For 6 crystals that contain magnesium, mean nearest-neighbour distance, bulk modulus, isotopically pure lattice thermal conductivity at 300 K and shear modulus were computed with PBEsol, using VASP 6.6.1, and are collected below.

```
crystal	structure	mean nearest-neighbour distance (Å)	bulk modulus (GPa)	lattice thermal conductivity at 300 K, single isotopes (W/(m K))	shear modulus (GPa)
MgZnO2	R3m	1.9695	132.93	45.6	42.77
MgZnO2	P-4m2	1.9710	132.58	43.8	42.25
Mg3ZnO4	Pm-3m	2.1140	167.79	23.3	111.46
Mg2Cd2TeS3	R3m	2.5086	52.26	4.0	16.16
MgTe	rock salt	2.9534	50.36	5.8	33.17
MgTe	NiAs type	2.9537	50.34	3.2	23.37
```

At the top of the range sits MgTe (NiAs type), with a mean nearest-neighbour distance of 2.9537 Å. MgZnO2 (R3m) is at the bottom with 1.9695 Å. As a rule, though with exceptions, the isotopically pure lattice thermal conductivity at 300 K is lower in crystals whose mean nearest-neighbour distance is larger. Compared with Mg2Cd2TeS3, MgTe (rock salt) has a larger mean nearest-neighbour distance, 2.9534 Å against 2.5086 Å, and nevertheless a higher isotopically pure lattice thermal conductivity at 300 K, 5.8 W/(m K) against 4.0 W/(m K).